Shear modulus, minimum direct gap and Poisson's ratio across crystals of two elements

So we have 12 crystals of two elements. For each, the table shows the shear modulus, minimum direct gap and Poisson's ratio, calculated with rev-vdW-DF2. The code was CP2K.

```
crystal,shear modulus (GPa),minimum direct gap (eV),Poisson's ratio
SiO2 (P6_222),48.8,6.871,0.33
NaF (rock salt),32.3,6.199,0.20
SrO (rock salt),59.6,3.489,0.22
CdBr2 (R-3m),9.8,2.651,0.29
CdI2 (R-3m),8.7,2.105,0.28
CeO2 (fluorite),65.5,1.950,0.33
AgCl (zinc blende),0.5,1.084,0.49
ZrSe2 (CdI2 type),23.4,1.057,0.21
B2Te5 (I4/m),25.5,0.988,0.16
BaSe3 (P4/mbm),27.0,0.962,0.25
CdTe (zinc blende),12.0,0.478,0.35
Sn3N4 (I-43d),47.0,0.399,0.29
```

In this set of crystals, the minimum direct gap and the shear modulus don't show a clear connection. There are 3 crystals here that contain oxygen. On average their minimum direct gap is 4.103 eV, against 1.769 eV for the remaining ones.